# Crystals that contain tantalum compared by density, formation energy and volume per atom

We calculated the density, formation energy and volume per atom of 13 crystals that contain tantalum with PBE, running the calculations in CP2K. The table gathers the results. Unlike the other values, the mean atomic mass is simply worked out from the formula of each crystal.

```
crystal           mean atomic mass (u)  density (g/cm³)  formation energy (eV/atom)  volume per atom (Å³)
HfTa (P4/mmm)                   179.72           14.721                       0.204                 20.27
TiTa3C4 (Pm-3m)                  79.85           12.174                      -0.832                 10.89
TaCo2Mo (Cmmm)                   98.69           12.120                       0.003                 13.52
MgTaZnRe (F-43m)                114.21           11.629                       0.189                 16.31
HfTaVC3 (C2/c)                   74.40           11.398                      -0.717                 10.84
Ta4Si3Ge (Pmmm)                 110.09           11.388                      -0.189                 16.05
HfTaO4 (Cmmm)                    70.57            9.605                      -3.064                 12.20
YTaS2 (R-3m)                     83.49            7.647                      -1.119                 18.13
NaLiTa2O6 (Cmmm)                 48.78            6.901                      -2.718                 11.74
Li2TaNbN4 (C2/m)                 42.97            6.747                      -1.069                 10.58
KLiTa2O6 (Pmm2)                  50.39            6.590                      -2.733                 12.70
TaNbAl2O8 (P2)                   37.98            6.136                      -2.865                 10.28
Sr2ScTaO6 (Pmm2)                 49.71            6.082                      -3.199                 13.57
```

Of all the crystals listed, HfTa has the largest volume per atom and TaNbAl2O8 the smallest volume per atom, with 20.27 Å³ and 10.28 Å³. As a rough rule, crystals with a higher mean atomic mass also tend to have a larger volume per atom. The trend breaks for TiTa3C4 and Sr2ScTaO6: TiTa3C4 has a higher mean atomic mass (79.85 u, against 49.71 u for Sr2ScTaO6), but the volume per atom of TiTa3C4 is smaller, at 10.89 Å³ against 13.57 Å³.